The table below lists the minimum direct gap, effective electron mass and effective hole mass of 10 crystals of three elements, which I calculated with PBEsol in PySCF. The crystal structures were relaxed beforehand with r2SCAN. Unlike the calculated columns, the mean atomic mass needs nothing beyond the formula.

| crystal | structure | minimum direct gap (eV) | mean atomic mass (u) | electron mass (mₑ) | hole mass (mₑ) |
|---|---|---|---|---|---|
| TaRuBi | half-Heusler | 0.839 | 164 | 0.2 | 0.673 |
| TaRuAs | half-Heusler | 0.930 | 119 | 0.2 | 0.625 |
| Y5GaN6 | P-6m2 | 0.978 | 50 | 0.3 | 0.299 |
| AlGeP | P3m1 | 1.004 | 44 | 0.3 | 0.156 |
| B3Sb2As | P3m1 | 1.032 | 58 | 0.3 | 0.220 |
| K2CuSb | Cmcm | 1.224 | 66 | 0.4 | 1.306 |
| TaIrSi | half-Heusler | 1.431 | 134 | 0.2 | 0.682 |
| TaRuP | half-Heusler | 1.473 | 104 | 0.3 | 0.620 |
| TaIrGe | half-Heusler | 1.625 | 149 | 0.3 | 0.645 |
| Si2SnC3 | P6_3mc | 2.505 | 35 | 0.6 | 0.581 |

The effective hole mass ranges from 0.156 mₑ for AlGeP to 1.306 mₑ for K2CuSb. Sorting the table by mean atomic mass puts most crystals in a similar order by effective hole mass, so a higher mean atomic mass usually means a larger effective hole mass. An example against the trend: TaIrGe has a higher mean atomic mass than K2CuSb, 149 u compared with 66 u, and still a smaller effective hole mass, 0.645 mₑ compared with 1.306 mₑ. A further counterexample is B3Sb2As compared with Si2SnC3. The mean atomic mass of B3Sb2As is higher (58 u vs. 35 u), while its effective hole mass of 0.220 mₑ is smaller than the 0.581 mₑ I computed for Si2SnC3.